For 14 crystals that contain tantalum, the mean nearest-neighbour distance and density were calculated with PBEsol using SIESTA 5.4.2, and the results are given in the following table. The mean atomic mass was determined from the chemical formula and not from the calculations.

| crystal | structure | mean nearest-neighbour distance (Å) | density (g/cm³) | mean atomic mass (u) |
|---|---|---|---|---|
| Ta2W2CN3 | Imm2 | 2.1880 | 15.55 | 98.0 |
| TaBi | I4_1md | 2.8614 | 14.30 | 195.0 |
| TaNbBi2 | C2 | 2.8659 | 12.64 | 173.0 |
| TaV | CsCl type | 2.7177 | 12.46 | 115.9 |
| HfTaSi | P3_212 | 2.7756 | 12.40 | 129.2 |
| TaNb2N3 | R32 | 2.2129 | 10.60 | 68.1 |
| TaNbSb2 | Imm2 | 2.7841 | 10.26 | 129.3 |
| CsTaO3 | cubic perovskite | 2.2145 | 8.78 | 72.4 |
| TaVP2 | Imm2 | 2.4241 | 8.53 | 73.5 |
| TaSiC2 | P-6m2 | 2.0191 | 8.23 | 58.3 |
| Ba2TaBiO6 | I4/m | 2.1788 | 8.06 | 76.1 |
| TiTa2VO8 | Cm | 1.8923 | 6.42 | 49.1 |
| TaNbAl2Se8 | C2/m | 2.5230 | 6.06 | 80.0 |
| TaSbSe5 | Cmcm | 2.5366 | 3.63 | 99.7 |

Of the crystals in the table, TaNbBi2 had the largest mean nearest-neighbour distance, at 2.8659 Å, and TiTa2VO8 the smallest, at 1.8923 Å. The table showed a tendency for the mean nearest-neighbour distance to be larger in crystals where the mean atomic mass was higher. Compared with TaVP2, Ta2W2CN3 had a higher mean atomic mass, 98.0 u against 73.5 u, and yet a smaller mean nearest-neighbour distance, 2.1880 Å against 2.4241 Å, contrary to the tendency. Another such case was found for Ba2TaBiO6 and TaNb2N3. Of the two, Ba2TaBiO6 had the higher mean atomic mass, at 76.1 u compared with 68.1 u for TaNb2N3, but its mean nearest-neighbour distance was smaller, at 2.1788 Å against 2.2129 Å.